Calculated density and mean nearest-neighbour distance of crystals of three elements

Below are 15 crystals of three elements. Their density and mean nearest-neighbour distance come from vdW-DF-cx calculations run in SIESTA. The mean atomic mass needs no calculation of the crystal. It is fixed by the chemical formula.

| crystal | structure | mean atomic mass (u) | density (g/cm³) | mean nearest-neighbour distance (Å) |
|---|---|---|---|---|
| Hf5NbN6 | P2/m | 89 | 12.97 | 2.23 |
| Au2PbP2 | Cmcm | 133 | 10.46 | 2.41 |
| Pd2BiAs | P-6m2 | 124 | 10.17 | 2.69 |
| PtMoSe4 | P-6m2 | 101 | 8.17 | 2.57 |
| TaSiC2 | R3m | 58 | 7.81 | 1.97 |
| CuRhO2 | R-3m | 50 | 7.04 | 1.90 |
| Sn2TeSe | R-3m | 111 | 6.23 | 3.06 |
| ZnGeN2 | Pna2_1 | 42 | 5.95 | 1.92 |
| MgCuSb | P6_3/mmc | 70 | 5.71 | 2.73 |
| InCuF4 | R-3m | 42 | 5.61 | 2.22 |
| In2B3N5 | Fmm2 | 33 | 4.88 | 1.58 |
| In4AsP3 | P-43m | 78 | 4.84 | 2.59 |
| TiSeS | P6_3mc | 53 | 4.29 | 2.47 |
| TiPN3 | Amm2 | 24 | 3.10 | 1.72 |
| BeSiP2 | R3m | 25 | 2.44 | 2.18 |

The mean nearest-neighbour distance and the mean atomic mass tend to go together. A larger mean nearest-neighbour distance usually comes with a higher mean atomic mass. MgCuSb and Au2PbP2 go the other way. Although the mean nearest-neighbour distance of MgCuSb is larger (2.73 Å versus 2.41 Å), its mean atomic mass of 70 u is lower than the 133 u found for Au2PbP2. The mean nearest-neighbour distance is largest for Sn2TeSe (3.06 Å) and smallest for In2B3N5 (1.58 Å).